The table lists the calculated band gap and Debye temperature of 11 crystals that contain strontium, obtained with PBE in SIESTA. Unlike the other quantities, the mean atomic mass is taken from the formula rather than calculated.

```
crystal	structure	band gap (eV)	elastic Debye temperature (K)	mean atomic mass (u)
SrNbO3	cubic perovskite	0.000	541.8	45.70
SrCa3	Cu3Au type	0.000	167.3	51.96
SrCdPCl	Pmm2	0.000	212.4	66.61
SrFeO3	cubic perovskite	0.000	599.7	38.29
Sr4Sb2O	I4/mmm	1.143	258.6	87.14
SrTi2SnO6	Fm-3m	1.508	622.0	39.81
SrTi2PbO6	Fm-3m	1.855	567.4	48.65
SrZrO3	cubic perovskite	3.211	564.1	45.37
SrO	rock salt	3.303	455.5	51.81
SrCdF4	R-3m	3.976	316.7	46.00
BaSrCa2F8	P2/m	6.521	372.9	38.09
```

The highest Debye temperature, 622.0 K, belongs to SrTi2SnO6, the lowest, 167.3 K, to SrCa3. A higher mean atomic mass tends to go with a lower Debye temperature. Although the mean atomic mass of SrTi2PbO6 is higher than that of BaSrCa2F8 (48.65 u against 38.09 u), its Debye temperature is higher (567.4 K against 372.9 K).